Calculated ionisation energy, mean nearest-neighbour distance, surface energy and electron affinity for films that contain silicon

The table below lists 13 films that contain silicon. For each crystal it gives the ionisation energy, mean nearest-neighbour distance, surface energy and electron affinity. All values were calculated with r2SCAN in VASP.

| crystal | crystal structure | film | ionisation energy (eV) | mean nearest-neighbour distance (Å) | surface energy (J/m²) | electron affinity (eV) |
|---|---|---|---|---|---|---|
| SiO2(110) | I-42d | 8.8 Å | 8.443 | 1.58 | 2.197 | 4.12 |
| Y2Si2O7(010) | P2_1/c | 10.8 Å | 6.687 | 1.73 | 1.180 | 1.92 |
| Ge2SiN4(010) | P2_1/m | 4.5 Å | 6.191 | 1.73 | 2.606 | 5.37 |
| Si2GeN4(010) | P2_1/m | 7.4 Å | 6.018 | 1.70 | 2.745 | 4.68 |
| ZnSiAsP(010) | Cc | 3.9 Å | 5.843 | 2.25 | 0.691 | 4.33 |
| ZnSiN2(100) | Pna2_1 | 5.2 Å | 5.614 | 1.71 | 1.909 | 3.00 |
| Si6GeC(010) | Cm | 7.3 Å | 5.051 | 2.10 | 1.342 | 4.99 |
| ZrSiS(100) | P4/nmm | 7.0 Å | 4.894 | 2.52 | 1.609 | 4.74 |
| Si3Ge4C(11-20) | P3m1 | 7.5 Å | 4.692 | 2.20 | 0.767 | 4.58 |
| SiC(100) | Pmma | 9.0 Å | 4.422 | 1.77 | 1.627 | 4.09 |
| TiSiC2(11-20) | P3m1 | 6.5 Å | 4.278 | 1.86 | 2.049 | 3.28 |
| NaAlSi(100) | P4/nmm | 12.3 Å | 3.451 | 2.70 | 0.679 | 3.29 |
| CaSiGe(11-20) | R3m | 9.7 Å | 3.238 | 2.60 | 1.020 | 3.15 |

- Which crystal has the highest ionisation energy? The answer is SiO2(110), with 8.443 eV. The lowest ionisation energy is found for CaSiGe(11-20), with 3.238 eV.
- Now compare the mean nearest-neighbour distance with the ionisation energy. Crystals with a larger mean nearest-neighbour distance mostly have a lower ionisation energy. This is a tendency, not a strict rule.
- Here is one exception. The mean nearest-neighbour distance of ZnSiAsP(010) is 2.25 Å, and that of SiC(100) is 1.77 Å. So ZnSiAsP(010) has the larger mean nearest-neighbour distance. But the ionisation energy of ZnSiAsP(010) is higher: 5.843 eV, compared with 4.422 eV for SiC(100).
- Here is one more case that does not follow the tendency. It concerns ZrSiS(100) and TiSiC2(11-20). ZrSiS(100) has a larger mean nearest-neighbour distance than TiSiC2(11-20) (2.52 Å and 1.86 Å). But ZrSiS(100) has a higher ionisation energy (4.894 eV and 4.278 eV).